Calculated volume per atom and density for crystals of three elements

Entries: 20 crystals of three elements. Columns: volume per atom and density, as calculated with SevenNet-0 in SevenNet.

| crystal | volume per atom (Å³) | density (g/cm³) |
|---|---|---|
| Pt3Bi2Se2 (I2_13) | 23.07 | 11.9 |
| MnGaPd2 (Heusler) | 14.93 | 9.4 |
| MgZrHf2 (Pmm2) | 22.37 | 8.8 |
| LaFe4Sb12 (Im-3) | 22.86 | 7.8 |
| HfTiO4 (P-4m2) | 10.67 | 7.5 |
| CdPbTe2 (I4/mcm) | 31.74 | 7.5 |
| HfMoO4 (P2_1/c) | 12.53 | 7.5 |
| Fe2MoB4 (Immm) | 8.34 | 7.1 |
| Zr3CN2 (Immm) | 12.62 | 6.9 |
| BaCu2As2 (I4/mmm) | 20.89 | 6.6 |
| LiCo6P4 (P-6m2) | 11.23 | 6.5 |
| ZrNiP2 (P4/nmm) | 14.65 | 6.0 |
| MgCdSe2 (R-3m) | 22.38 | 5.5 |
| MnCdTe2 (I-42d) | 34.14 | 5.1 |
| HfTi3O8 (C222) | 12.38 | 5.0 |
| KTe2O6 (Fd-3m) | 16.01 | 4.5 |
| ZnAsS (Pnma) | 22.49 | 4.2 |
| NbSbS4 (Cmmm) | 23.90 | 4.0 |
| Mg7ZnO8 (P2/m) | 9.70 | 3.9 |
| LiNbO3 (P4mm) | 13.13 | 3.7 |

The density is highest for Pt3Bi2Se2 and lowest for LiNbO3, at 11.9 g/cm³ and 3.7 g/cm³. The volume per atom and the density show no clear relation in this table. The density follows from two numbers, the mean atomic mass in u and the volume per atom in Å³. Their ratio times 1.6605 is the density in g/cm³.